Listed below are 13 films with (10-10) faces with their density of states near the Fermi level, surface energy and maximum atomic spin moment, calculated in GPAW 26.7.0 at the PBE level.

| crystal | crystal structure | film | DOS within 0.2 eV of the Fermi level (states/eV per atom) | surface energy (J/m²) | max. spin moment of an atom (μB) |
|---|---|---|---|---|---|
| MnSb(10-10) | NiAs type | 3.5 Å | 0.4 | 0.730 | 3.375 |
| MnBi(10-10) | NiAs type | 3.7 Å | 0.5 | 0.585 | 3.515 |
| CrGeTe2(10-10) | P-3m1 | 7.2 Å | 0.3 | 0.201 | 3.340 |
| NbMnAs2(10-10) | P-3m1 | 12.4 Å | 0.7 | 1.036 | 3.296 |
| MnNiTe2(10-10) | P-3m1 | 7.0 Å | 0.6 | 0.350 | 3.601 |
| Co2Rh(10-10) | CdI2 type | 9.0 Å | 1.3 | 2.234 | 1.929 |
| Fe2Ni(10-10) | P-3m1 | 3.5 Å | 1.2 | 2.218 | 2.833 |
| CoAg(10-10) | R-3m | 6.3 Å | 1.1 | 0.987 | 1.859 |
| CrSb(10-10) | NiAs type | 3.5 Å | 1.0 | 0.910 | 2.991 |
| TiCrS2(10-10) | P-3m1 | 11.7 Å | 0.6 | 0.621 | 3.082 |
| ZnCo(10-10) | P6/mmm | 15.5 Å | 0.8 | 1.307 | 1.452 |
| MnZnTe2(10-10) | P-3m1 | 10.7 Å | 0.4 | 0.268 | 4.077 |
| Fe2Si(10-10) | P-3m1 | 10.2 Å | 0.7 | 2.144 | 2.531 |

The surface energy ranges from 0.201 J/m² for CrGeTe2(10-10) to 2.234 J/m² for Co2Rh(10-10). The surface energy and the density of states near the Fermi level tend to rise together: where the surface energy is higher, the density of states near the Fermi level is mostly higher as well. MnSb(10-10) and MnNiTe2(10-10) depart from this tendency. The surface energy of MnSb(10-10) is higher (0.730 J/m² against 0.350 J/m²), but its density of states near the Fermi level is lower (0.4 states/eV per atom against 0.6 states/eV per atom). Splitting the table gives 3 crystals that contain tellurium, with a mean surface energy of 0.273 J/m². The other crystals average 1.277 J/m².